Each of the 9 films with (0001) faces in the table was calculated with PBE+D3 in GPAW 26.7.0, and the table gives the resulting ionisation energy, electron affinity and minimum direct gap. The crystal structures used here had been relaxed beforehand with PBE.

| crystal | crystal structure | film | ionisation energy (eV) | electron affinity (eV) | minimum direct gap (eV) |
|---|---|---|---|---|---|
| Ge15Sb2N18(0001) | – | 8 Å, Sb at the surface | 4.9 | 4.204 | 0.72 |
| AlGaO3(0001) | R-3 | 4.5 Å | 6.0 | 3.242 | 2.71 |
| Ge15As2N18(0001) | – | 8 Å, As at the surface | 5.3 | 4.468 | 0.94 |
| Si3N4(0001) | P6_3/m | 4.4 Å | 5.7 | 4.478 | 1.30 |
| Ge15P2N18(0001) | – | 8 Å, P at the surface | 5.6 | 4.643 | 0.92 |
| In2O3(0001) | R-3c | 7.4 Å | 6.6 | 5.067 | 1.52 |
| Al2O3(0001) | R-3c | 17.5 Å | 6.5 | 1.724 | 4.79 |
| K3P(0001) | P6_3/mmc | 15.2 Å | 2.1 | 1.859 | 0.34 |
| Ge3N4(0001) | – | 8 Å, N at the surface | 5.8 | 5.135 | 0.64 |

Among these crystals, Al2O3(0001) has the largest minimum direct gap, 4.79 eV, and K3P(0001) has the smallest, 0.34 eV. On the whole, ionisation energy and minimum direct gap rise together in this table: where the ionisation energy is higher, the minimum direct gap is mostly larger too.

The comparison of Ge3N4(0001) with Ge15As2N18(0001) runs against the tendency: the ionisation energy of Ge3N4(0001) is higher (5.8 eV against 5.3 eV), whereas its minimum direct gap is smaller (0.64 eV against 0.94 eV). For In2O3(0001) and Al2O3(0001), the ionisation energy is nearly equal (6.6 eV against 6.5 eV), whereas the minimum direct gap differs markedly (1.52 eV against 4.79 eV). Averaged over the 3 crystals that contain oxygen, the minimum direct gap is 3.01 eV, while the remaining crystals average 0.81 eV.